Take 13 crystals that contain bromine. Their band gap and maximum atomic spin moment were worked out with HSE06 in VASP, and that is what the table shows. The starting point is a set of structures relaxed with rev-vdW-DF2, a different method from the one behind these results. The mean atomic mass isn't a result of the calculations. It follows directly from the formula.

| crystal | structure | band gap (eV) | max. spin moment of an atom (μB) | mean atomic mass (u) |
|---|---|---|---|---|
| Cr2BiIBr2 | Pmm2 | 0.0 | 3.8 | 99.9 |
| TiIrBr6 | C2/c | 2.1 | 0.9 | 89.9 |
| CrInBr3 | P2_1/c | 2.4 | 3.8 | 81.3 |
| CuBr2 | CdI2 type | 0.0 | 0.4 | 74.5 |
| FeBr3 | R-3 | 2.0 | 4.0 | 73.9 |
| MnZnBr4 | P2/m | 3.7 | 4.5 | 73.3 |
| VFeBr6 | R3 | 0.0 | 4.0 | 73.3 |
| CoBr2 | CdI2 type | 3.3 | 2.6 | 72.9 |
| NiBr2 | R-3m | 3.1 | 1.6 | 72.8 |
| CrBr2 | P-1 | 2.9 | 3.7 | 70.6 |
| Cr2PIBr2 | Pmm2 | 0.0 | 3.5 | 70.3 |
| CrGaS2Br2 | Pmm2 | 1.6 | 3.1 | 57.6 |
| CrSBr | Pmmn | 1.8 | 3.1 | 54.7 |

Sorting by maximum atomic spin moment leaves the mean atomic masses scattered, so for this set there is no clear link between them. MnZnBr4 comes out with the largest maximum atomic spin moment in the table, 4.5 μB, while CuBr2 has the smallest, 0.4 μB.